## Formation energy and lattice parameter c across crystals of space group R3m that contain chlorine

What follows is a table of 6 crystals of space group R3m that contain chlorine. The formation energy and lattice parameter c in it were calculated at the LDA level with CP2K.

\begin{tabular}{lrr}
\hline
crystal & formation energy (eV/atom) & c (Å) \\
\hline
KTiPCl & -1.14 & 21.6697 \\
Mg2AsCl & -0.86 & 18.9835 \\
ScCuAsCl & -0.77 & 20.7742 \\
MgCuPCl & -0.67 & 19.3358 \\
GaCuAsCl & -0.18 & 25.2751 \\
CuBiNCl & 0.10 & 19.5770 \\
\hline
\end{tabular}

The largest lattice parameter c in the table belongs to GaCuAsCl (25.2751 Å). The smallest belongs to Mg2AsCl (18.9835 Å). There is no clear trend linking formation energy and lattice parameter c among the entries here.

Keep in mind that calculations like these do not tell you whether all of these crystals can be made. Some of them exist only on paper.